### Computed lattice parameter a, formation energy and density of crystals of space group P-4m2 that contain tellurium

The calculations covered 9 crystals of space group P-4m2 that contain tellurium. They were done in SevenNet 0.13.0 with SevenNet-0. The table records the lattice parameter a, formation energy and density for each.

\begin{tabular}{lrrr}
\hline
crystal & a (Å) & formation energy (eV/atom) & density (g/cm³) \\
\hline
Th2AsPTe2 & 4.27 & -1.1986 & 8.452 \\
Th2SbPTe2 & 4.27 & -1.0997 & 8.610 \\
Th2BiPTe2 & 4.33 & -1.0084 & 9.219 \\
Be2TeSe & 3.84 & -0.5782 & 4.640 \\
Cd2TeSe & 4.53 & -0.5499 & 5.417 \\
CuBiTe2 & 4.54 & -0.1475 & 6.365 \\
CuSbTe2 & 4.49 & -0.0932 & 5.530 \\
CuAsTe2 & 4.73 & -0.0180 & 5.717 \\
CuPTe2 & 4.66 & 0.0744 & 5.539 \\
\hline
\end{tabular}

CuAsTe2 had the largest lattice parameter a in the table, 4.73 Å. Be2TeSe had the smallest, 3.84 Å. Lattice parameter a and formation energy tended to rise together. A larger lattice parameter a usually came with a higher formation energy. An exception appeared with Th2AsPTe2. Its lattice parameter a of 4.27 Å exceeded the 3.84 Å of Be2TeSe. Its formation energy of −1.1986 eV/atom was nonetheless lower than that of Be2TeSe, which was −0.5782 eV/atom. In CuPTe2 4.66 Å, CuAsTe2 4.73 Å, CuSbTe2 4.49 Å, CuBiTe2 4.54 Å, one element moved down its group. The lattice parameter a followed no single direction. The mean lattice parameter a was 4.61 Å for the 4 crystals that contain copper. It was 4.25 Å for all other crystals.